We calculated the band gaps of 9 crystals that contain oxygen with r2SCAN+rVV10. The runs were done in VASP. The table below collects the results. The crystal structures were relaxed beforehand with HSE06. The calculations do not produce the mean atomic mass. We obtain it from the formula of each crystal.

```
crystal           structure  mean atomic mass (u)  band gap (eV)
ZrSnO4               I4_1md                  45.7           2.98
ScTaPb2O6             Fm-3m                  73.6           3.01
SrCaO2                P-3m1                  39.9           3.49
SrTiO3               I4/mcm                  36.7           2.27
BiVO4              I4_1/amd                  54.0           2.95
ZrSn3O8                Immm                  47.9           2.49
BaMoO4               I4_1/a                  49.5           4.60
WO3                  P6/mmm                  58.0           0.85
KNbO3      cubic perovskite                  36.0           1.95
```

In this set, the band gap does not follow the mean atomic mass in any clear way. The band gap reaches its maximum of 4.60 eV for BaMoO4. Its minimum, 0.85 eV, belongs to WO3.